### Films that contain chlorine: band gap and ionisation energy

For 9 films that contain chlorine the table gives band gap and ionisation energy, each value calculated at the SCAN level with VASP. The geometries used here come from an earlier relaxation with r2SCAN.

| crystal | crystal structure | film | band gap (eV) | ionisation energy (eV) |
|---|---|---|---|---|
| CaCl2(111) | fluorite | 11.5 Å | 5.66 | 7.71 |
| SrCl2(110) | fluorite | 22.0 Å | 5.33 | 6.47 |
| AgCl(001) | – | 11 Å, Ag at the surface | 1.54 | 5.81 |
| CsCl(110) | CsCl type | 14.1 Å | 5.14 | 5.69 |
| LiAgCl2(001) | – | 11 Å, Li at the surface | 2.51 | 5.68 |
| CuAgCl2(001) | – | 11 Å, Cu at the surface | 0.76 | 5.38 |
| NaAgCl2(001) | – | 11 Å, Na at the surface | 2.26 | 5.01 |
| YH2Cl(11-20) | P6/mmm | 15.2 Å | 1.39 | 4.80 |
| Ba2PCl(11-20) | R-3m | 9.2 Å | 1.49 | 3.03 |

- CaCl2(111) comes out with the largest band gap in the table, 5.66 eV, while CuAgCl2(001) has the smallest, 0.76 eV.
- There is a tendency here: where the band gap is larger, the ionisation energy is usually higher too.
- Compare LiAgCl2(001) with AgCl(001). The band gap is larger for LiAgCl2(001) (2.51 eV against 1.54 eV), but the ionisation energy of LiAgCl2(001) is lower (5.68 eV against 5.81 eV).
- We see the same kind of exception again with Ba2PCl(11-20) and CuAgCl2(001). Here Ba2PCl(11-20) has the larger band gap, 1.49 eV against 0.76 eV for CuAgCl2(001), so you might expect its ionisation energy to follow, but the ionisation energy of Ba2PCl(11-20) is lower, at 3.03 eV compared with 5.38 eV.
- Of the crystals here, 4 contain silver. Their mean band gap is 1.77 eV, against 3.80 eV for the others.